Calculated lattice parameter a, density of states near the Fermi level, formation energy and density of crystals of the WC type

Below are calculated lattice parameter a, density of states near the Fermi level, formation energy and density for 11 crystals of the WC type. The method throughout is LDA, and the code is VASP 6.6.1.

<table>
<tr><th>crystal</th><th>a (Å)</th><th>DOS within 0.2 eV of the Fermi level (states/eV per atom)</th><th>formation energy (eV/atom)</th><th>density (g/cm³)</th></tr>
<tr><td>WN</td><td>2.835</td><td>0.48</td><td>-0.5150</td><td>16.471</td></tr>
<tr><td>TaCu</td><td>2.737</td><td>0.62</td><td>0.2679</td><td>13.878</td></tr>
<tr><td>CuMo</td><td>2.629</td><td>0.71</td><td>0.3473</td><td>9.911</td></tr>
<tr><td>CoP</td><td>3.277</td><td>0.71</td><td>-0.5113</td><td>6.545</td></tr>
<tr><td>IrMo</td><td>2.744</td><td>0.76</td><td>-0.2234</td><td>16.607</td></tr>
<tr><td>NbCu</td><td>2.701</td><td>0.77</td><td>0.2538</td><td>8.992</td></tr>
<tr><td>RuW</td><td>2.738</td><td>0.78</td><td>0.0933</td><td>16.570</td></tr>
<tr><td>MgTi</td><td>2.829</td><td>0.95</td><td>0.2153</td><td>3.360</td></tr>
<tr><td>TiAl</td><td>2.815</td><td>1.23</td><td>-0.2559</td><td>3.940</td></tr>
<tr><td>LuY</td><td>3.481</td><td>1.74</td><td>0.0118</td><td>7.771</td></tr>
<tr><td>DyY</td><td>3.479</td><td>5.87</td><td>0.0011</td><td>7.242</td></tr>
</table>

The lattice parameter a ranges from 2.629 Å for CuMo up to 3.481 Å for LuY. Crystals with a higher formation energy tend to have a smaller lattice parameter a, though this is a tendency and not a strict rule.

Take LuY (formation energy 0.0118 eV/atom, lattice parameter a 3.481 Å) and WN (formation energy -0.5150 eV/atom, lattice parameter a 2.835 Å). The first has the higher formation energy, but its lattice parameter a is larger, which goes against the trend. The 3 crystals that contain copper have a mean lattice parameter a of 2.689 Å. The others average 3.025 Å.